Distance to the site's neighbours and change in volume per atom of point defects in crystals that contain gallium

For 16 point defects in crystals that contain gallium, the table gives the distance to the site's neighbours and change in volume per atom as calculated with PBE in Quantum ESPRESSO 7.5.

```
crystal	crystal structure	defect	mean distance to neighbours (Å)	change in volume (%)
AlGaO3	R-3	Si-doped, cell of 40 atoms	1.83	1.17
AlGa2N3	Cm	16.7% C	2.01	2.08
Ga2InN3	P6_3mc	Fe-doped, cell of 36 atoms	2.02	0.10
GaIn3O6	R3	W-doped, cell of 40 atoms	2.03	1.60
Al2GaN3	P3m1	25% Mg	2.07	3.87
ScAlGa2N4	P3m1	Sn-doped, cell of 32 atoms	2.12	3.13
GaIn3N4	Pm	8.33% Pb	2.24	1.42
CaGaN	P4/nmm	Hf-doped, cell of 24 atoms	2.25	-3.31
Sc3GaN4	P4/mmm	6.25% Si	2.45	6.02
GaInAsN	R3m	Hg-doped, cell of 28 atoms	2.46	0.22
AlGaSbP	I2_12_12_1	25% Ge	2.48	1.59
Ga3In3SbAs5	Pm	Zn-doped, cell of 24 atoms	2.51	-0.44
GaAgSe2	I-42d	Zn-doped, cell of 32 atoms	2.55	0.34
GaSb	zinc blende	25% Se	2.65	-0.85
GaInSb2	P-4m2	25% Cd	2.80	1.73
GaInSbP	Pmm2	25% Te	2.85	2.01
```

Looking at the distance to the site's neighbours column, the largest value belongs to GaInSbP with 25% Te (2.85 Å) and the smallest to Si-doped AlGaO3 (1.83 Å). The distance to the site's neighbours and the change in volume per atom show no clear relation in this table. With almost equal distance to the site's neighbours, 2.45 Å for Sc3GaN4 with 6.25% Si and 2.46 Å for Hg-doped GaInAsN, the two crystals still differ clearly in change in volume per atom, 6.02 % against 0.22 %.